### Computed volume per atom and elastic constant C11 for a set of crystals of space group P-3m1

We calculated the volume per atom and elastic constant C11 of 8 crystals of space group P-3m1 with PET-MAD-S 1.6 as implemented in UPET, and the values are collected in the table.

```
crystal    volume per atom (Å³)  C11 (GPa)
Cu9Au2Pt                 12.878        232
AlCu2Ag                  13.949        178
Cd2NF                    14.508        171
SrCaCu2P2                19.465        159
SrCa2F6                  14.407        129
AuSn2Bi                  27.477         85
Lu2ScTl9                 25.330         72
Li5AgCl6                 17.621         61
```

When the crystals were compared pairwise, the one with the higher elastic constant C11 usually had the smaller volume per atom. Compared with Li5AgCl6, AuSn2Bi had a higher elastic constant C11 (85 GPa against 61 GPa) but a larger volume per atom (27.477 Å³ against 17.621 Å³), contrary to the trend. The mean elastic constant C11 was 190 GPa among the 3 crystals that contain copper and 104 GPa among those that did not.